This table gives the Debye temperature and elastic constant C11 of 7 crystals of space group P-4m2. The figures were calculated, using SevenNet-l3i5 within SevenNet. The column of mean atomic masses needs no calculation, since it comes straight from the formula.

```
crystal,elastic Debye temperature (K),mean atomic mass (u),C11 (GPa)
GaInBi2,121.09,150.6,55.55
Ge3Pb,163.56,106.3,66.18
GaInSb2,172.25,107.0,56.34
GaInAs2,247.46,83.6,88.84
SiGe2Sn,257.58,73.0,105.49
GaInP2,340.20,61.6,116.81
GaInN2,445.19,53.1,258.45
```

Of the crystals listed, GaInN2 has the highest Debye temperature (445.19 K) and GaInBi2 the lowest (121.09 K). There is a tendency, rather than a strict rule, for a higher Debye temperature to accompany a higher elastic constant C11. One case running against this is GaInSb2, whose Debye temperature (172.25 K) exceeds that of Ge3Pb (163.56 K) while its elastic constant C11 (56.34 GPa) is lower than that of Ge3Pb (66.18 GPa).